**Mean nearest-neighbour distance and band gap of crystals that contain strontium, calculated values**

For this sheet I ran PBEsol calculations in GPAW on 10 crystals that contain strontium. The table gives the resulting mean nearest-neighbour distance and band gap.

```json
[
  {"crystal": "SrIn3", "structure": "P6_3/mmc", "mean nearest-neighbour distance (Å)": 3.229, "band gap (eV)": 0.00},
  {"crystal": "SrCdHg2", "structure": "Heusler", "mean nearest-neighbour distance (Å)": 3.195, "band gap (eV)": 0.00},
  {"crystal": "Sr2HgBi2", "structure": "Ibam", "mean nearest-neighbour distance (Å)": 3.106, "band gap (eV)": 0.00},
  {"crystal": "Sr2AsH", "structure": "P4/mmm", "mean nearest-neighbour distance (Å)": 2.691, "band gap (eV)": 0.00},
  {"crystal": "SrPtSi", "structure": "P2_13", "mean nearest-neighbour distance (Å)": 2.613, "band gap (eV)": 0.00},
  {"crystal": "SrPd2AsP", "structure": "Fmm2", "mean nearest-neighbour distance (Å)": 2.586, "band gap (eV)": 0.00},
  {"crystal": "CsSrF3", "structure": "cubic perovskite", "mean nearest-neighbour distance (Å)": 2.567, "band gap (eV)": 6.29},
  {"crystal": "BaSrZrHfO6", "structure": "P4mm", "mean nearest-neighbour distance (Å)": 2.234, "band gap (eV)": 3.33},
  {"crystal": "Sr2NbInO6", "structure": "Fm-3m", "mean nearest-neighbour distance (Å)": 2.160, "band gap (eV)": 3.73},
  {"crystal": "SrSc2TiO6", "structure": "Imm2", "mean nearest-neighbour distance (Å)": 1.972, "band gap (eV)": 2.76}
]
```

Among these crystals, the mean nearest-neighbour distance of SrIn3 is largest, at 3.229 Å, while that of SrSc2TiO6 is smallest, at 1.972 Å. The band gap and the mean nearest-neighbour distance tend to move in opposite directions: where the band gap is larger, the mean nearest-neighbour distance is mostly smaller. Not every pair follows this. For CsSrF3 the band gap is 6.29 eV and for SrSc2TiO6 it is 2.76 eV, so CsSrF3 has the larger band gap, yet the mean nearest-neighbour distance of CsSrF3, 2.567 Å, is larger than that of SrSc2TiO6, 1.972 Å. PBEsol usually underestimates band gaps compared with measurement.